### Volume per atom and density for crystals of two elements

For 10 crystals of two elements I ran PBE calculations in VASP. The table gives the resulting volume per atom and density. I took the mean atomic mass from the formula, not from the calculations.

```
crystal   structure  mean atomic mass (u)  volume per atom (Å³)  density (g/cm³)
Li3H8         P-6m2                   2.6                  14.7              0.3
CaB2            R3m                  20.6                  13.1              2.6
Be3S5          Cmmm                  23.4                  20.4              1.9
ZnS3     Cu3Au type                  40.4                  16.9              4.0
Ga2S5         P-3m1                  42.8                  33.3              2.1
Co4F         P6/mmm                  50.9                  14.7              5.8
SiGe5         P-3m1                  65.2                  23.3              4.6
Rb2Ag3       P6/mmm                  98.9                  51.9              3.2
HfAs3         Im-3m                 100.8                  21.3              7.9
CsRh2        P4/nmm                 112.9                  30.6              6.1
```

A larger volume per atom tends to go with a higher mean atomic mass, though not in every case. Compare Ga2S5 and HfAs3. The volume per atom of Ga2S5 is larger (33.3 Å³ against 21.3 Å³), but its mean atomic mass, 42.8 u, is lower than that of HfAs3, 100.8 u. I also find Be3S5 and Co4F out of line. With 20.4 Å³ for Be3S5 and 14.7 Å³ for Co4F, Be3S5 has the larger volume per atom. Its mean atomic mass, 23.4 u, is still lower than that of Co4F, 50.9 u. The volume per atom is largest for Rb2Ag3, with 51.9 Å³, and smallest for CaB2, with 13.1 Å³.